Calculated formation energy and maximum zone-centre phonon frequency without LO shift of crystals that contain vanadium

The following table contains calculated formation energy and maximum zone-centre phonon frequency without LO shift for 17 crystals that contain vanadium. The calculations were done with SevenNet-0 in SevenNet.

| crystal | structure | formation energy (eV/atom) | max. phonon at Γ, no LO shift (cm⁻¹) |
|---|---|---|---|
| Zr7VN8 | P-3m1 | -1.283 | 484.87 |
| HfV3CN3 | P4mm | -1.042 | 556.79 |
| TaVN2 | P3m1 | -0.957 | 507.75 |
| ThVB4 | Cmmm | -0.709 | 828.76 |
| Hf2TiVSi4 | Pm | -0.676 | 427.60 |
| HfVCoSi2 | I-4m2 | -0.664 | 478.42 |
| VMoN2 | R-3m | -0.657 | 501.29 |
| ScV4N5 | P4/mmm | -0.604 | 633.46 |
| V4AsC2Cl | P-6m2 | -0.470 | 554.34 |
| HfVSi4 | Amm2 | -0.445 | 386.23 |
| Ta3VMo2C6 | Pm | -0.393 | 608.25 |
| RbVCuN2 | P-4m2 | -0.228 | 376.23 |
| CsVCuN2 | P-4m2 | -0.202 | 370.42 |
| V3Sb7 | Im-3m | -0.061 | 152.21 |
| YVCoCu | Amm2 | 0.105 | 240.81 |
| V2Co | antifluorite | 0.161 | 195.69 |
| YVCoAg | Amm2 | 0.218 | 250.03 |

In this set, the maximum zone-centre phonon frequency without LO shift is highest for ThVB4 and lowest for V3Sb7. As a rule, though with some exceptions, I find a lower maximum zone-centre phonon frequency without LO shift for crystals whose formation energy is higher. The tendency does not hold for ScV4N5 and Zr7VN8. The formation energy of ScV4N5 is higher (-0.604 eV/atom, against -1.283 eV/atom for Zr7VN8). Its maximum zone-centre phonon frequency without LO shift is higher (633.46 cm⁻¹, against 484.87 cm⁻¹). Separating the 4 crystals that contain cobalt from the rest gives mean maximum zone-centre phonon frequencies without LO shift of 291.24 cm⁻¹ and 491.40 cm⁻¹, respectively.